Using VASP 6.6.1, the band gap, effective electron mass and formation energy of 14 crystals of space group I4_1/amd were calculated with r2SCAN. The results are tabulated below. The mean atomic mass is not a calculated result. It follows directly from the chemical formula.

```
crystal  band gap (eV)  electron mass (mₑ)  formation energy (eV/atom)  mean atomic mass (u)
CaMoO4           4.178               1.207                      −2.751                 33.34
LaVO4            3.414               1.236                      −3.333                 42.31
BaLi2O2          3.386               0.452                      −2.151                 36.64
CaZnO2           3.010               0.352                      −2.369                 34.36
CaCu2O2          1.725               0.259                      −1.563                 39.83
CaAg2O2          1.648               0.878                      −1.295                 57.56
Ag2PbO2          1.222               0.318                      −0.490                 90.99
NaBiO2           1.213               0.277                      −1.454                 65.99
HfSiSe4          1.099               0.220                      −0.846                 87.08
ZrSiSe4          1.096               0.267                      −0.893                 72.53
Cu2PbO2          0.943               0.361                      −0.726                 73.26
NaBiTe2          0.576               0.072                      −0.602                121.79
YVSe4            0.520               0.566                      −1.200                 75.96
LiBiTe2          0.462               0.065                      −0.570                117.78
```

- Of the listed crystals, CaMoO4 has the largest band gap, at 4.178 eV, and LiBiTe2 the smallest, at 0.462 eV.
- Crystals with a larger band gap mostly have a lower mean atomic mass.
- An exception is seen for Ag2PbO2 and ZrSiSe4: Ag2PbO2 has the larger band gap of the two (1.222 eV against 1.096 eV), yet its mean atomic mass is higher (90.99 u against 72.53 u).
- Against the tendency as well, a mean atomic mass of 42.31 u is computed for LaVO4, which is higher than the 34.36 u of CaZnO2, although the band gap of LaVO4 (3.414 eV) is larger than that of CaZnO2 (3.010 eV).
- The 9 crystals that contain oxygen have a mean band gap of 2.304 eV, against 0.751 eV for the remaining crystals.